The table lists effective hole mass and minimum direct gap for 8 sheets that contain selenium. All values were calculated with PBE in GPAW. All crystals were relaxed with PBE+D3(BJ) first.

```
crystal            form  hole mass (mₑ)  minimum direct gap (eV)
Ga2InSe2S  single layer             2.5                    2.029
Sb4Te3Se3  single layer             0.6                    0.973
GeSn2Se6   single layer             0.3                    0.841
Hf3Se2S4   single layer             0.2                    0.916
InSe           2 layers             2.2                    1.161
Bi2Te2Se       2 layers             0.3                    0.547
Ga2SeS         3 layers             3.2                    1.386
Ga2TeSe        3 layers             1.2                    0.663
```

Ga2SeS has the largest effective hole mass in the table, 3.2 mₑ. Hf3Se2S4 has the smallest, 0.2 mₑ. Mostly, the effective hole mass is larger in crystals whose minimum direct gap is larger. Hf3Se2S4 and Ga2TeSe go against this. Hf3Se2S4 has the larger minimum direct gap (0.916 eV against 0.663 eV), yet its effective hole mass is smaller: 0.2 mₑ against 1.2 mₑ. Averaged over the 3 crystals that contain gallium, the effective hole mass comes to 2.3 mₑ. Over the others it comes to 0.7 mₑ.